Calculations with LAK in VASP supplied the volume per atom and minimum direct gap shown below for 18 crystals of space group Fm-3m. The mean atomic mass requires no calculation beyond the formula itself.

<table>
<tr><th>crystal</th><th>volume per atom (Å³)</th><th>mean atomic mass (u)</th><th>minimum direct gap (eV)</th></tr>
<tr><td>MgCd2TeO6</td><td>11.863</td><td>47.3</td><td>0.78</td></tr>
<tr><td>Sr2AlSbO6</td><td>11.911</td><td>42.0</td><td>3.26</td></tr>
<tr><td>Sr2MgTeO6</td><td>12.576</td><td>42.3</td><td>3.58</td></tr>
<tr><td>Sr2TaGaO6</td><td>12.598</td><td>52.2</td><td>4.64</td></tr>
<tr><td>Sr2AlBiO6</td><td>12.822</td><td>50.7</td><td>0.67</td></tr>
<tr><td>Ba2TaAlO6</td><td>12.993</td><td>57.9</td><td>4.21</td></tr>
<tr><td>Ba2TaGaO6</td><td>13.495</td><td>62.1</td><td>4.55</td></tr>
<tr><td>Ca2ZrHfO6</td><td>13.933</td><td>44.6</td><td>4.21</td></tr>
<tr><td>Ba2TaInO6</td><td>14.728</td><td>66.6</td><td>4.92</td></tr>
<tr><td>Ba2NbInO6</td><td>14.902</td><td>57.8</td><td>3.94</td></tr>
<tr><td>Cs2NaAlCl6</td><td>26.869</td><td>52.8</td><td>5.08</td></tr>
<tr><td>Cs2NaInCl6</td><td>29.102</td><td>61.6</td><td>3.96</td></tr>
<tr><td>Cs2AgAsCl6</td><td>29.192</td><td>66.1</td><td>2.77</td></tr>
<tr><td>Cs2NaSbCl6</td><td>30.901</td><td>62.3</td><td>3.75</td></tr>
<tr><td>Cs2SnCl6</td><td>30.986</td><td>66.4</td><td>3.32</td></tr>
<tr><td>Cs2ZrCl6</td><td>31.227</td><td>63.3</td><td>4.15</td></tr>
<tr><td>Cs2NaLaCl6</td><td>32.664</td><td>64.0</td><td>5.56</td></tr>
<tr><td>Rb2SnBr6</td><td>34.085</td><td>85.5</td><td>1.80</td></tr>
</table>

On the whole, the volume per atom is larger where the mean atomic mass is higher. The tendency does not hold for Ba2TaInO6 and Cs2NaSbCl6. With a mean atomic mass of 66.6 u, Ba2TaInO6 exceeds Cs2NaSbCl6 (62.3 u), while its volume per atom of 14.728 Å³ is smaller than the 30.901 Å³ of Cs2NaSbCl6. Ba2TaGaO6 and Cs2NaAlCl6 also depart from the tendency: Ba2TaGaO6 has the higher mean atomic mass (62.1 u against 52.8 u), yet its volume per atom of 13.495 Å³ is smaller than the 26.869 Å³ of Cs2NaAlCl6. Descending a group in one element gives the series Ba2TaAlO6 12.993 Å³, Ba2TaGaO6 13.495 Å³, Ba2TaInO6 14.728 Å³, and the volume per atom rises at every step.